## Crystals that contain hafnium and their minimum direct gap, mean nearest-neighbour distance and effective electron mass

For 12 crystals that contain hafnium I have computed the minimum direct gap, mean nearest-neighbour distance and effective electron mass with PBEsol, using VASP. The results are collected in the table below. The column of mean atomic masses stands apart from the others: its values follow from the composition alone.

| crystal | mean atomic mass (u) | minimum direct gap (eV) | mean nearest-neighbour distance (Å) | electron mass (mₑ) |
|---|---|---|---|---|
| Hf3SnO8 (Fmm2) | 65 | 3.8 | 2.0305 | 0.7 |
| ZrHf3O8 (Immm) | 63 | 3.7 | 2.0774 | 0.8 |
| Ba2HfGeO6 (P4/mmm) | 62 | 2.0 | 2.1303 | 0.3 |
| Zr2Hf3O10 (R-3m) | 59 | 3.6 | 2.1733 | 0.9 |
| HfCd2GeO6 (R3) | 57 | 2.1 | 1.9819 | 0.3 |
| HfSn3O8 (P-4m2) | 55 | 1.4 | 2.0371 | 0.2 |
| Hf2SiSnO8 (Imm2) | 53 | 2.5 | 1.9082 | 0.4 |
| SrSc2HfO6 (P4/mmm) | 45 | 1.6 | 2.1200 | 0.6 |
| Zr2HfSiO8 (Amm2) | 43 | 3.5 | 1.9128 | 0.8 |
| HfSiGe2O8 (P3) | 40 | 4.3 | 1.7046 | 0.7 |
| HfTi2SiO8 (P2/m) | 36 | 1.6 | 1.8933 | 1.1 |
| HfSi4GeN8 (F-43m) | 34 | 3.2 | 1.8970 | 0.3 |

The mean nearest-neighbour distance ranges from 1.7046 Å for HfSiGe2O8 to 2.1733 Å for Zr2Hf3O10. I find that mean atomic mass and mean nearest-neighbour distance tend to rise together: where the mean atomic mass is higher, the mean nearest-neighbour distance is usually larger as well. I note an exception in Hf3SnO8 and Zr2Hf3O10. Although Hf3SnO8 has a higher mean atomic mass (65 u) than Zr2Hf3O10 (59 u), its mean nearest-neighbour distance of 2.0305 Å is smaller than the 2.1733 Å found for Zr2Hf3O10.